## Volume per atom and formation energy for a set of crystals of space group Pmm2

CP2K 2026.2 calculations with PBE gave the volume per atom and formation energy of the 15 crystals of space group Pmm2 in the table. The mean atomic mass follows directly from each formula and is not an output of the calculations.

| crystal | mean atomic mass (u) | volume per atom (Å³) | formation energy (eV/atom) |
|---|---|---|---|
| K2TaNbO6 | 44.80 | 13.255 | -2.6322 |
| Hf3Si2Ge2SnO16 | 46.32 | 10.792 | -2.4285 |
| TiTaVMoSi8 | 50.03 | 14.280 | -0.2872 |
| ZrHf2GeO8 | 54.07 | 11.190 | -2.8956 |
| ZrTi2VSi2Ge2 | 54.92 | 15.918 | -0.4216 |
| Nb4ZnAl6Ag2Si3 | 56.18 | 16.003 | -0.2722 |
| TiMoSnC | 68.63 | 18.328 | 0.7644 |
| HfTi2Pb3O9 | 69.32 | 13.926 | -2.3774 |
| Nb3Al3Ru2 | 70.23 | 15.915 | -0.3265 |
| ZrHfPb2O6 | 78.01 | 14.631 | -2.5148 |
| Ta3Nb3As2P4 | 91.28 | 16.567 | -0.8748 |
| TiTaGe2 | 93.52 | 16.785 | -0.2638 |
| TaNbAsP | 94.94 | 16.809 | -0.8011 |
| In2Cd3Pt3 | 144.01 | 19.042 | -0.1452 |
| TaNb3Bi4 | 161.95 | 23.784 | 0.3965 |

The volume per atom ranges from 10.792 Å³ for Hf3Si2Ge2SnO16 to 23.784 Å³ for TaNb3Bi4. In this table, a higher formation energy usually comes with a larger volume per atom.

The tendency fails for TiTaVMoSi8 compared with Ta3Nb3As2P4. Its formation energy is higher (-0.2872 eV/atom against -0.8748 eV/atom), but its volume per atom is smaller (14.280 Å³ against 16.567 Å³). Averaged over the 5 crystals that contain oxygen, the volume per atom is 12.759 Å³, against 17.343 Å³ for the rest.